This table covers 10 crystals with the antifluorite structure. Its columns give the band gap and lattice parameter a. The numbers come from r2SCAN+D3(BJ) calculations run in GPAW. One column is different from the others. The mean atomic mass comes from the formula, not from the calculations.

| crystal | band gap (eV) | a (Å) | mean atomic mass (u) |
|---|---|---|---|
| Li2O | 5.8 | 4.5823 | 9.96 |
| Be2Si | 0.0 | 5.2591 | 15.37 |
| Zn2Si | 0.0 | 5.7975 | 52.95 |
| Cd2Si | 0.0 | 6.3709 | 84.30 |
| Rb2O | 1.9 | 6.7089 | 62.31 |
| Na2Se | 2.7 | 6.7240 | 41.65 |
| K2S | 2.8 | 7.3198 | 36.75 |
| Rb2S | 2.4 | 7.7113 | 67.67 |
| Rb2Se | 2.2 | 7.9848 | 83.30 |
| Rb2Te | 2.3 | 8.4818 | 99.51 |

Now compare the mean atomic mass with the lattice parameter a. Crystals with a higher mean atomic mass mostly have a larger lattice parameter a as well. This is a tendency, not a strict rule. Take Cd2Si and K2S as a counterexample. Their mean atomic mass values are 84.30 u and 36.75 u. Their lattice parameter a values are 6.3709 Å and 7.3198 Å. So Cd2Si has the higher mean atomic mass, but its lattice parameter a is smaller. Take the 4 crystals that contain rubidium. Their lattice parameter a averages 7.7217 Å. The other crystals average 6.0089 Å.